### Computed volume per atom, band gap and density of crystals of space group P2_1

For 8 crystals of space group P2_1, volume per atom, band gap and density were computed with r2SCAN, using GPAW, and are collected below. Mean atomic mass comes from the chemical formula, not from the calculations.

| crystal | volume per atom (Å³) | band gap (eV) | density (g/cm³) | mean atomic mass (u) |
|---|---|---|---|---|
| PtRuSiGe | 14.075 | 0.0 | 11.7 | 99.2 |
| Pd2Bi2TeSe | 24.169 | 0.0 | 9.6 | 139.6 |
| InCo2Sb | 15.350 | 0.0 | 9.6 | 88.6 |
| Ru2SiGe | 13.709 | 0.2 | 9.2 | 75.7 |
| PdRuSiGe | 14.008 | 0.0 | 9.1 | 77.1 |
| NiRuSi2 | 12.075 | 0.0 | 7.4 | 54.0 |
| Co4Si3Ge | 11.807 | 0.0 | 6.9 | 49.1 |
| Ge4SnC | 19.986 | 0.7 | 5.8 | 70.2 |

At the top of the range sits Pd2Bi2TeSe, with a volume per atom of 24.169 Å³. Co4Si3Ge is at the bottom with 11.807 Å³. On the whole, mean atomic mass and volume per atom rise together. Where the mean atomic mass is higher, the volume per atom is mostly larger too. Compared with Ge4SnC, PtRuSiGe has a higher mean atomic mass, 99.2 u against 70.2 u, and nevertheless a smaller volume per atom, 14.075 Å³ against 19.986 Å³. The 5 crystals that contain silicon have a mean volume per atom of 13.135 Å³, against 19.835 Å³ for the rest.